# Electron affinity and band gap of films with (11-20) faces

For 10 films with (11-20) faces, the table reports electron affinity and band gap as obtained from calculations with LDA. These calculations were carried out in GPAW 26.7.0. Before these calculations, all structures had been relaxed with PBEsol.

\begin{tabular}{lrrrr}
\hline
crystal & crystal structure & film & electron affinity (eV) & band gap (eV) \\
\hline
Zn2TeSe(11-20) & P3m1 & 10.3 Å & 3.97 & 1.60 \\
Al2GaAs3(11-20) & P3m1 & 4.0 Å & 3.79 & 1.76 \\
Zn3SeS2(11-20) & P3m1 & 7.7 Å & 3.98 & 2.14 \\
Al2InAsP2(11-20) & P3m1 & 4.0 Å & 3.80 & 1.97 \\
ZnCdTe2(11-20) & R3m & 4.4 Å & 3.26 & 2.28 \\
GaTlAsP(11-20) & P3m1 & 6.1 Å & 4.86 & 0.43 \\
Ga2In2Sb3P(11-20) & – & 9 Å, P at the surface & 4.04 & 1.05 \\
HgCdSe2(11-20) & P3m1 & 8.7 Å & 4.76 & 1.05 \\
ZnCdSe2(11-20) & P3m1 & 4.1 Å & 3.65 & 2.51 \\
Ga3SbAsP(11-20) & P3m1 & 4.1 Å & 4.02 & 1.37 \\
\hline
\end{tabular}

Across the table, the band gap is largest for ZnCdSe2(11-20) and smallest for GaTlAsP(11-20). The two values are 2.51 eV and 0.43 eV. The data show a tendency for the electron affinity and the band gap to move in opposite directions. A crystal with a larger electron affinity mostly has a smaller band gap.

Zn3SeS2(11-20) runs against this tendency when compared with Al2GaAs3(11-20). Its electron affinity is larger, with 3.98 eV as opposed to 3.79 eV. Its band gap, however, is larger, with 2.14 eV as opposed to 1.76 eV. The electron affinity is almost identical for Zn3SeS2(11-20) (3.98 eV) and Ga2In2Sb3P(11-20) (4.04 eV). The band gap, by contrast, is 2.14 eV for Zn3SeS2(11-20) and 1.05 eV for Ga2In2Sb3P(11-20).